The table lists the ionisation energy and band gap of 10 films that contain gallium, calculated with RPBE in SIESTA 5.4.2. All structures were first relaxed using PBEsol.

```
crystal	crystal structure	film	ionisation energy (eV)	band gap (eV)
NbGaO4(010)	Cmmm	6.7 Å	7.005	2.9
Ga2O3(100)	C2/m	17.9 Å	6.853	2.3
AlGaO3(11-20)	R3c	4.9 Å	6.620	2.1
MgScGaO4(11-20)	R3m	4.9 Å	5.295	3.3
Al2GaN3(100)	Cmc2_1	4.7 Å	5.289	1.9
GaInN2(100)	Pmn2_1	10.0 Å	5.160	1.0
LiGaTe2(11-20)	R3m	8.7 Å	5.082	1.2
GaInAs2(11-20)	R3m	4.2 Å	4.964	1.8
AlGa3In2As6(10-10)	P31m	6.1 Å	4.948	0.9
Ga4InSb5(11-20)	R3m	4.4 Å	4.591	1.1
```

The ionisation energy ranges from 4.591 eV for Ga4InSb5(11-20) to 7.005 eV for NbGaO4(010). On the whole, the ionisation energy is higher where the band gap is larger.

Compare MgScGaO4(11-20) with Ga2O3(100): the band gap is 3.3 eV and 2.3 eV respectively, so MgScGaO4(11-20) has the larger band gap, yet its ionisation energy is lower (5.295 eV against 6.853 eV). The tendency also fails for GaInAs2(11-20) and GaInN2(100). Although GaInAs2(11-20) has the larger band gap of the two (1.8 eV, against 1.0 eV for GaInN2(100)), its ionisation energy is lower: 4.964 eV as opposed to 5.160 eV. The 4 crystals that contain oxygen have a mean ionisation energy of 6.443 eV. The others average 5.006 eV.